The table below lists the formation energy, density and volume per atom of 11 crystals that contain tungsten. All values were calculated with PBE in SIESTA.

```
crystal	structure	formation energy (eV/atom)	density (g/cm³)	volume per atom (Å³)
Na2WSnO6	R-3	-1.9073	6.014	12.27
W3SiC4	P-43m	0.4384	10.404	12.52
W3MoN4	P3m1	-0.2788	12.223	11.95
NaWO3	cubic perovskite	-2.1436	7.029	12.04
WO3	ReO3 type	-2.1531	6.870	14.01
Nb2RuWO8	Cmm2	-2.1298	7.172	11.55
VW4	Fmmm	-0.0464	16.606	15.73
HfW2N3	P-3m1	-0.5921	14.985	10.86
W2MoO9	P-3m1	-2.0596	5.972	14.08
V5WN6	C2/m	-1.1507	8.007	9.03
ZrW3N4	Pm-3m	-0.4044	13.447	10.79
```

In general, the formation energy rises with the density, though not in every case. The tendency does not hold for HfW2N3 and W3SiC4: HfW2N3 has the higher density, 14.985 g/cm³ against 10.404 g/cm³, but a lower formation energy, -0.5921 eV/atom against 0.4384 eV/atom. NaWO3 and Na2WSnO6 form a second exception. NaWO3 has the higher density of the two, at 7.029 g/cm³ against 6.014 g/cm³. Its formation energy, however, is lower than that of Na2WSnO6, at -2.1436 eV/atom against -1.9073 eV/atom. The formation energy ranges from -2.1531 eV/atom for WO3 to 0.4384 eV/atom for W3SiC4.